## Substitution energy and maximum gap near the Fermi level of beryllium-doped crystals

Below are 9 beryllium-doped crystals. For each one the table gives the substitution energy and maximum gap near the Fermi level, as calculated with r2SCAN in VASP.

```
crystal   crystal structure                      defect  substitution energy (eV)  max. gap near the Fermi level (eV)
GeTe                    R3m  Be-doped, cell of 32 atoms                      −0.1                                 0.6
GaCuSe2               I-42d  Be-doped, cell of 40 atoms                       0.0                                 0.8
Al7As5P2                R3m  Be-doped, cell of 42 atoms                       1.8                                 1.6
MgSiP2                I-42d  Be-doped, cell of 40 atoms                       1.0                                 1.7
CdS             zinc blende  Be-doped, cell of 32 atoms                      −0.4                                 1.7
MgGeP2                I-42d  Be-doped, cell of 40 atoms                       0.8                                 1.7
SiC                  P6_3mc  Be-doped, cell of 48 atoms                       3.8                                 1.9
GaN                wurtzite  Be-doped, cell of 36 atoms                       1.2                                 2.5
SiO2               P4_2/mnm  Be-doped, cell of 48 atoms                       5.6                                 6.6
```

There is a general tendency for the substitution energy to be higher in crystals whose maximum gap near the Fermi level is larger. Exceptions exist. For Be-doped MgSiP2, the maximum gap near the Fermi level is 1.7 eV and the substitution energy 1.0 eV, for Be-doped Al7As5P2 they are 1.6 eV and 1.8 eV, so the maximum gap near the Fermi level of Be-doped MgSiP2 is larger while its substitution energy is lower. Another pair that does not follow the trend is Be-doped CdS and Be-doped GaCuSe2. The larger maximum gap near the Fermi level belongs to Be-doped CdS, 1.7 eV against 0.8 eV, but Be-doped CdS has the lower substitution energy, −0.4 eV against 0.0 eV. Of the crystals listed, 3 contain silicon. Their mean maximum gap near the Fermi level is 3.4 eV, while the others have a mean of 1.5 eV. The largest maximum gap near the Fermi level in the table belongs to Be-doped SiO2 (6.6 eV). The smallest maximum gap near the Fermi level belongs to Be-doped GeTe (0.6 eV). Defects are treated as neutral, with energies taken relative to the pure elements as the source and sink of atoms.